Net spin moments per atom across a set of crystals that contain cobalt

Calculations with PW91 in FLEUR MaX-R8.1 provide the net spin moments per atom of the 11 crystals that contain cobalt gathered in the table below. All structures had first been relaxed with PBEsol, and the present calculations were carried out on these relaxed structures. Unlike the other columns, the mean atomic mass requires no calculation of this kind, since it is fixed by the formula alone.

| crystal | mean atomic mass (u) | net moment per atom (μB) |
|---|---|---|
| VCo6Si3Ge3 (P6mm) | 54.36 | 0.054 |
| In3CoAu2 (P3m1) | 132.89 | 0.242 |
| AlCo2Ag (Heusler) | 63.18 | 0.330 |
| AlCo3Cu4 (P3m1) | 57.25 | 0.596 |
| CoCu (Cmmm) | 61.24 | 0.792 |
| Co2Ru (P-3m1) | 72.98 | 0.862 |
| Co2Pd (P-6m2) | 74.76 | 1.258 |
| Co4Rh (I4/mmm) | 67.73 | 1.407 |
| Fe2Co2NiPd (P3m1) | 65.78 | 1.565 |
| FeCo (CsCl type) | 57.39 | 2.225 |
| Fe6CoPt (Amm2) | 73.64 | 2.255 |

- The mean atomic mass and the net spin moment per atom of these crystals do not appear to be related in any clear way.
- With respect to mean atomic mass, Co2Pd and Fe6CoPt are almost alike, at 74.76 u and 73.64 u, yet the net spin moment per atom is 1.258 μB for the one and 2.255 μB for the other.
- A mean net spin moment per atom of 2.015 μB is found for the 3 crystals that contain iron, and of 0.693 μB for the rest.